## Computed elastic constant C13, volume per atom, elastic constant C44 and minimum optical phonon frequency for crystals of three elements

The following table gives elastic constant C13, volume per atom, elastic constant C44 and minimum optical phonon frequency for 9 crystals of three elements. The values were obtained with MACE-MPA-0, as implemented in MACE.

```
crystal   structure  C13 (GPa)  volume per atom (Å³)  C44 (GPa)  min. optical phonon at Γ (cm⁻¹)
Sr4LiMg        I422       11.0                  43.2       9.82                             26.7
CaIn2Se4      I-42m       16.8                  32.9       4.74                             53.4
AlInAs2       P-4m2       54.5                  26.3      38.86                             79.5
BaLiP         P-62m       26.2                  25.6      27.76                             70.8
Li2VSe2       P-4m2       19.0                  21.4      11.40                             87.8
In2Ni3Sb     P6/mmm       60.7                  17.5      38.16                             54.7
Au6PdPt      P4/mmm      136.3                  17.4      45.40                             58.3
Ba3Sc2O6     I4/mmm       58.8                  17.3      39.87                             64.1
Hf3NbO8       I-42m      105.2                  11.2       6.87                             78.1
```

The elastic constant C13 and the volume per atom tend to run in opposite directions: a higher elastic constant C13 usually comes with a smaller volume per atom. AlInAs2 and Li2VSe2 run against this tendency. The elastic constant C13 is 54.5 GPa for AlInAs2 and 19.0 GPa for Li2VSe2, but the volume per atom of AlInAs2, 26.3 Å³, is larger than that of Li2VSe2, 21.4 Å³. Of the crystals in the table, 3 contain lithium. Their mean elastic constant C13 is 18.7 GPa, while the others average 72.0 GPa.